# Worked example: density of states near the Fermi level and net spin moment per atom of films that contain nickel

Here 8 films that contain nickel are compared by their density of states near the Fermi level and net spin moment per atom, each value calculated with r2SCAN+rVV10 as implemented in the unnamed code. Before these calculations, all structures were relaxed with a different method, PBE.

| crystal | crystal structure | film | DOS within 0.2 eV of the Fermi level (states/eV per atom) | net moment per atom (μB) |
|---|---|---|---|---|
| Ni3Ir(11-20) | R-3m | 5.2 Å | 1.108 | 0.8 |
| Fe3CoNiPd(010) | Amm2 | 5.6 Å | 0.818 | 2.0 |
| Ga2Fe3Ni3(111) | – | 8 Å, Ni at the surface | 0.487 | 1.2 |
| MnFeNi(110) | I4mm | 6.9 Å | 0.666 | 2.4 |
| Fe2CoNi(010) | Cm | 7.5 Å | 0.704 | 2.1 |
| NiPdRh(0001) | – | 14 Å, Ni at the surface | 1.067 | 0.9 |
| FeNi(101) | P4/mmm | 12.3 Å | 0.716 | 1.8 |
| TiZn2Ni2Au(110) | P4mm | 8.4 Å | 0.577 | 0.1 |

If the crystals are sorted by net spin moment per atom, the density of states near the Fermi level column does not follow in any clear way. Splitting the table helps. For the 5 crystals that contain iron, the mean density of states near the Fermi level is 0.678 states/eV per atom, and for the remaining ones it is 0.917 states/eV per atom. Of all entries, Ni3Ir(11-20) shows the highest density of states near the Fermi level (1.108 states/eV per atom), while Ga2Fe3Ni3(111) shows the lowest (0.487 states/eV per atom).